## How crystals that contain titanium compare in Poisson's ratio and density

Here we compare 8 crystals that contain titanium by their Poisson's ratio and density. Every value comes from a PET-MAD-S 1.6 calculation in UPET.

```
crystal      structure  Poisson's ratio  density (g/cm³)
TiSi         rock salt            0.352              3.9
HfTi5C3N3           Cm            0.223              6.7
Hf2Ti6CN3         C2/m            0.264              7.3
Ti3Ta3Al2C4      P-3m1            0.192              8.4
Ti2SiN        P6_3/mmc            0.244              4.6
Hf5TiSi4          P4/m            0.204             10.0
TiSi4GeN8           Pm            0.319              3.6
Hf2TiC3         I4/mmm            0.183             10.3
```

Between Hf2TiC3, at 0.183, and TiSi, at 0.352, lie the Poisson's ratios of all the other crystals. Sort the crystals by density, and their Poisson's ratios mostly run the other way. The trend does not hold for TiSi and TiSi4GeN8. The density of TiSi (3.9 g/cm³) exceeds that of TiSi4GeN8 (3.6 g/cm³), while the Poisson's ratio of TiSi (0.352) is higher than the 0.319 of TiSi4GeN8. The 4 crystals that contain carbon have a mean Poisson's ratio of 0.215, while the others average 0.280.